# Calculated band gap, surface energy, ionisation energy and mean nearest-neighbour distance for films that contain vanadium

We calculated band gap, surface energy, ionisation energy and mean nearest-neighbour distance for 6 films that contain vanadium with r2SCAN+rVV10 in the unnamed code, and the results are collected in the table below.

| crystal | crystal structure | film | band gap (eV) | surface energy (J/m²) | ionisation energy (eV) | mean nearest-neighbour distance (Å) |
|---|---|---|---|---|---|---|
| BiVO4(100) | P4/nbm | 8.4 Å | 1.57 | 0.5 | 7.167 | 1.8265 |
| MgVO3(010) | Cmcm | 10.1 Å | 1.58 | 1.0 | 5.204 | 1.8136 |
| YVO4(101) | I4_1/a | 4.6 Å | 3.86 | 1.0 | 7.258 | 1.7863 |
| LuVO4(110) | I4_1/amd | 5.0 Å | 3.43 | 1.1 | 7.925 | 1.7860 |
| TaVO5(010) | P2_1/m | 9.3 Å | 1.48 | 0.9 | 6.653 | 1.7779 |
| NbVO5(010) | Cm | 3.7 Å | 2.61 | 0.7 | 7.143 | 1.7386 |

YVO4(101) comes out on top for band gap with 3.86 eV, while TaVO5(010) sits at the bottom with 1.48 eV. In most cases a higher ionisation energy goes along with a larger band gap.

BiVO4(100) goes against this: its ionisation energy is higher than that of MgVO3(010) (7.167 eV against 5.204 eV), yet its band gap is smaller (1.57 eV against 1.58 eV). BiVO4(100) and NbVO5(010) have nearly the same ionisation energy (7.167 eV and 7.143 eV), but their values for band gap differ clearly: 1.57 eV against 2.61 eV.